**Ionisation energy and band gap of films with (11-20) faces that contain selenium**

Below are ionisation energy and band gap of 9 films with (11-20) faces that contain selenium. All values were calculated with HSE06@PBE in GPAW 26.7.0. Structures had been relaxed with PBE before these calculations.

```
crystal            crystal structure   film  ionisation energy (eV)  band gap (eV)
Ge2SnTeSe2(11-20)               P3m1  6.2 Å                     5.1          0.996
ZnCdSeS(11-20)                   R3m  4.1 Å                     6.7          3.184
MgZnSeS(11-20)                  P3m1  4.0 Å                     7.1          4.099
ZnSe(11-20)                 wurtzite  4.0 Å                     6.8          3.654
Mg3Se2S(11-20)                  P3m1  4.2 Å                     7.1          4.070
GeSnSe2(11-20)                   R3m  4.1 Å                     5.3          1.624
Zn2TeSe(11-20)                   R3m  6.3 Å                     6.0          2.543
Zn2SeS(11-20)                    R3m  4.0 Å                     6.8          3.648
Y2Se2S(11-20)                  P-6m2  8.8 Å                     4.6          1.841
```

5 crystals here contain zinc. Their ionisation energy averages 6.7 eV, against 5.5 eV for the others. Crystals with a larger band gap mostly have a higher ionisation energy as well. An exception: Y2Se2S(11-20) has a larger band gap than Ge2SnTeSe2(11-20) (1.841 eV against 0.996 eV), while its ionisation energy is lower (4.6 eV against 5.1 eV).